Calculations with PET-MAD-S 1.6 in UPET 0.3.1 supply the density and lattice parameter a of 7 crystals with the cubic perovskite structure, which the following table sets side by side. The mean atomic mass is simple arithmetic on the formula, not an output of the calculations.

| crystal | density (g/cm³) | mean atomic mass (u) | a (Å) |
|---|---|---|---|
| NaCaBr3 | 2.81 | 61 | 5.6338 |
| SrSnSe3 | 5.04 | 89 | 5.2672 |
| BaZrSe3 | 5.33 | 93 | 5.2548 |
| NaTaO3 | 6.81 | 50 | 3.9463 |
| LaInO3 | 7.16 | 60 | 4.1199 |
| LiPbF3 | 7.77 | 54 | 3.8697 |
| BaWO3 | 9.26 | 74 | 4.0447 |

The highest density belongs to BaWO3 (9.26 g/cm³) and the lowest to NaCaBr3 (2.81 g/cm³). Sort the crystals by lattice parameter a, and their densities mostly run the other way.

With a lattice parameter a of 4.1199 Å, LaInO3 outranks NaTaO3 at 3.9463 Å. Its density, however, comes out higher: 7.16 g/cm³ for LaInO3 against 6.81 g/cm³ for NaTaO3. The mean density reaches 7.74 g/cm³ in the 3 crystals that contain oxygen and 5.24 g/cm³ in the remaining crystals.